Elastic constant C33 and elastic constant C44 for crystals that contain magnesium

Here is what I got for 8 crystals that contain magnesium. The table lists their elastic constant C33 and elastic constant C44, all calculated with SevenNet-0+D3(BJ) in SevenNet.

| crystal | structure | C33 (GPa) | C44 (GPa) |
|---|---|---|---|
| MgZnSi2O6 | R3 | 288 | 62 |
| MgCdGeSnO6 | R3 | 197 | 45 |
| MgCl2 | CdI2 type | 22 | 5 |
| K2BaMgP2O8 | P-3m1 | 148 | 37 |
| MgZnCd2S4 | P3m1 | 103 | 16 |
| MgB2F8 | P-3m1 | 17 | 24 |
| Mg2SiGeO6 | R3 | 298 | 83 |
| Mg2SiSnO6 | R3 | 240 | 69 |

I get the highest elastic constant C33 for Mg2SiGeO6, 298 GPa, and the lowest elastic constant C33 for MgB2F8, 17 GPa. The elastic constant C44 and the elastic constant C33 follow each other fairly well: a higher elastic constant C44 mostly means a higher elastic constant C33, with some exceptions. One case that doesn't fit is MgB2F8 compared with MgCl2. The elastic constant C44 of MgB2F8 is 24 GPa and that of MgCl2 is 5 GPa, but the elastic constant C33 of MgB2F8 (17 GPa) is lower than the 22 GPa of MgCl2.